Computed band gaps in crystals of space group Imm2

We calculated the band gaps of 14 crystals of space group Imm2 with r2SCANh in VASP 6.6.1 and give the results in the table. Structural relaxation was done first, with PBEsol, and the calculations here were run on the resulting structures. Mean atomic masses are given for comparison. They follow from the formula and are not an output of the calculations.

```
crystal      mean atomic mass (u)  band gap (eV)
ZrHfTi2O8                      41           3.65
SrTi2PbO6                      49           3.23
BaSrTi2O6                      42           3.21
AlGa2As2P                      58           2.12
B3PN2                          15           1.44
AlGa2SbAs2                     73           1.34
GaB2As3                        53           1.20
Si2Ge                          43           1.19
GaB2P3                         31           1.18
CsRbSnI5Cl                    112           1.01
BaSrPb2O6                      74           0.97
AlIn2Sb2As                     96           0.96
GaIn4Sb3P2                     96           0.64
GaIn4Sb3As2                   104           0.42
```

- In most cases a crystal whose band gap is larger than another's has a mean atomic mass that is lower.
- This does not hold for AlGa2As2P against GaB2P3. With 2.12 eV its band gap is larger than the 1.18 eV of GaB2P3, but its mean atomic mass is higher: 58 u compared with 31 u.
- SrTi2PbO6 and B3PN2 likewise do not follow the pattern. SrTi2PbO6 has a larger band gap than B3PN2 (3.23 eV and 1.44 eV), while its mean atomic mass is higher, at 49 u for SrTi2PbO6 and 15 u for B3PN2.
- No crystal here has a band gap above that of ZrHfTi2O8, which is 3.65 eV, and none has one below that of GaIn4Sb3As2, which is 0.42 eV.
- Taking only the 3 crystals that contain titanium, the mean band gap comes to 3.36 eV, against 1.13 eV for the remaining ones.